Table of maximum atomic spin moment and maximum gap near the Fermi level, calculated with HSE06 in VASP, covering 12 point defects in crystals that contain sulfur. Geometries: taken from a prior relaxation with r2SCAN+D3(BJ).

| crystal | crystal structure | defect | max. spin moment of an atom (μB) | max. gap near the Fermi level (eV) |
|---|---|---|---|---|
| AlS | P6_3mc | I-doped, cell of 48 atoms | 0.03 | 1.585 |
| ZrSnS4 | P3m1 | In-doped, cell of 24 atoms | 0.10 | 1.548 |
| GaS | P6_3/mmc | As-doped, cell of 32 atoms | 0.24 | 1.434 |
| Sb2S3 | C2/m | Pb-doped, cell of 30 atoms | 0.10 | 1.119 |
| Ga2In2Se3S | P3m1 | Mn-doped, cell of 32 atoms | 4.28 | 1.089 |
| MoSeS | P-6m2 | Cl-doped, cell of 24 atoms | 0.23 | 0.950 |
| Sn2SeS3 | Cm | 8.33% As | 0.26 | 0.780 |
| WMo3Se2S6 | Pmm2 | Br-doped, cell of 24 atoms | 0.35 | 0.647 |
| Sn4SeS7 | Cm | 7.14% As | 0.28 | 0.611 |
| In2SeS | P-3m1 | In vacancy (next to 1 In and 3 Se), cell of 31 atoms | 0.21 | 0.404 |
| ZrHf2Se3S3 | P3m1 | 12.5% Nb | 0.68 | 0.306 |
| HfSn3S8 | Cm | S vacancy (site 8 of 8), cell of 23 atoms | 0.00 | 0.208 |

Mn-doped Ga2In2Se3S has the largest maximum atomic spin moment, at 4.28 μB. The S vacancy in HfSn3S8 has the smallest, at 0.00 μB. Plotted against the maximum gap near the Fermi level, the maximum atomic spin moment would show no clear pattern for these entries.